# Minimum optical phonon frequency, bulk modulus and formation energy of crystals of space group I-4m2 that contain phosphorus

The minimum optical phonon frequency, bulk modulus and formation energy of 11 crystals of space group I-4m2 that contain phosphorus are given below. Each value is a calculated result. The calculations used PBE in Quantum ESPRESSO.

| crystal | min. optical phonon at Γ (cm⁻¹) | bulk modulus (GPa) | formation energy (eV/atom) |
|---|---|---|---|
| Ga3BiP2 | 42 | 57.24 | -0.18 |
| In3As2P | 50 | 51.71 | -0.24 |
| AlIn2As2P | 59 | 58.64 | -0.31 |
| Al2GaAs2P | 82 | 69.94 | -0.48 |
| GaIn2As2P | 57 | 53.32 | -0.26 |
| AlGa2As2P | 81 | 67.95 | -0.41 |
| Al3As2P | 92 | 72.19 | -0.53 |
| B3PN2 | 354 | 261.57 | -0.49 |
| In3SbP2 | 44 | 50.16 | -0.15 |
| Al3P2N | 129 | 104.05 | -0.66 |
| In2BAs2P | 47 | 67.76 | 0.09 |

The minimum optical phonon frequency ranges from 42 cm⁻¹ to 354 cm⁻¹. The low end is Ga3BiP2. The high end is B3PN2. The minimum optical phonon frequency mostly falls as the formation energy grows. A few crystals may break this pattern. Compare In2BAs2P with Ga3BiP2. The formation energy is higher for In2BAs2P, at 0.09 eV/atom against -0.18 eV/atom. The minimum optical phonon frequency of In2BAs2P, 47 cm⁻¹, is nevertheless higher than that of Ga3BiP2, 42 cm⁻¹. Among the crystals here, 5 contain indium. For these, the minimum optical phonon frequency averages 51 cm⁻¹. For all others it averages 130 cm⁻¹.

Whether each of these crystals can be made remains open. Such calculations do not answer it. Some exist only on paper.